Computed mean nearest-neighbour distance and work function for films that contain titanium

The table lists the mean nearest-neighbour distance and work function of 10 films that contain titanium, all calculated with PBE in VASP.

```
crystal           crystal structure                     film  mean nearest-neighbour distance (Å)  work function (eV)
TiTaRu2(100)                   Pmma                    6.7 Å                                 2.64                4.56
Ti2AlPt2Si3(010)                  –   9 Å, Al at the surface                                 2.45                4.52
TiAl3(100)                        –  10 Å, Al at the surface                                 2.72                4.33
TiAl2(010)                     Cmmm                   12.1 Å                                 2.73                4.25
TiTa(110)                 CsCl type                    4.6 Å                                 2.61                4.19
Ti2NiPtSi2(010)              Pmc2_1                   21.7 Å                                 2.43                4.07
TiMo5(101)                   P4/mmm                    6.0 Å                                 2.56                3.82
TiMo3N2(100)                   Imm2                    4.2 Å                                 2.08                3.59
HfTiN(010)                     Cmmm                   15.1 Å                                 2.14                3.57
Ti2NbN3(001)                   Immm                    4.6 Å                                 2.09                3.35
```

The largest work function in the table belongs to TiTaRu2(100) (4.56 eV), the smallest to Ti2NbN3(001) (3.35 eV). The mean nearest-neighbour distance and the work function tend to rise together: crystals with a larger mean nearest-neighbour distance mostly show a larger work function. The tendency does not hold for TiAl2(010) and TiTaRu2(100). Of the two, TiAl2(010) has the larger mean nearest-neighbour distance (2.73 Å against 2.64 Å), while its work function is smaller: 4.25 eV against 4.56 eV.